Calculated maximum atomic spin moment, mean nearest-neighbour distance and surface energy of films with (100) faces

The table below lists the maximum atomic spin moment, mean nearest-neighbour distance and surface energy of 8 films with (100) faces, as calculated with r2SCAN in VASP.

```
crystal      crystal structure    film  max. spin moment of an atom (μB)  mean nearest-neighbour distance (Å)  surface energy (J/m²)
CrO2(100)             P4_2/mnm   4.4 Å                             2.239                               1.8010                  1.248
MnSeO3(100)               Pnma  12.0 Å                             4.572                               1.8091                  0.564
VO2(100)              P4_2/mnm   6.8 Å                             1.574                               1.8319                  0.842
NbVO4(100)             P-42_1m   4.7 Å                             1.815                               1.8625                  1.118
NbCrO4(100)              I-4m2   3.9 Å                             2.823                               1.8828                  0.760
TiNbO4(100)              I-4m2   5.9 Å                             0.454                               1.9022                  0.900
NaNiO2(100)               C2/m  10.1 Å                             0.854                               1.9736                  1.265
Ni4Pd(100)                C2/m  10.8 Å                             0.887                               2.4267                  2.028
```

If the crystals are compared pairwise, the one with the larger maximum atomic spin moment mostly has the smaller mean nearest-neighbour distance. If NbCrO4(100) is compared with VO2(100), the tendency is seen to be reversed. The maximum atomic spin moment of NbCrO4(100) (2.823 μB) is larger than that of VO2(100) (1.574 μB), whereas its mean nearest-neighbour distance (1.8828 Å) is larger than that of VO2(100) (1.8319 Å). Of the crystals listed, MnSeO3(100) has the largest maximum atomic spin moment (4.572 μB), while TiNbO4(100) has the smallest maximum atomic spin moment (0.454 μB).